We report the calculated shear modulus, lattice parameter a and density of 6 crystals of space group P2_13. All values come from PBEsol runs in the unnamed code.

| crystal | shear modulus (GPa) | a (Å) | density (g/cm³) |
|---|---|---|---|
| OsPb | 27.73 | 5.3104 | 17.628 |
| PtSbAs | 75.60 | 6.2240 | 10.793 |
| AuSnSb | 23.69 | 6.6357 | 9.944 |
| RhSi | 95.41 | 4.6725 | 8.529 |
| RuSi | 110.59 | 4.6896 | 8.318 |
| CoSi | 127.82 | 4.3858 | 6.851 |

Crystals with a larger lattice parameter a tend to have a lower shear modulus. The trend does not hold for PtSbAs and OsPb. Although the lattice parameter a of PtSbAs is larger (6.2240 Å versus 5.3104 Å), its shear modulus, 75.60 GPa, is higher than that of OsPb, 27.73 GPa. Averaged over the 3 crystals that contain silicon, the shear modulus is 111.27 GPa. The remaining crystals average 42.34 GPa.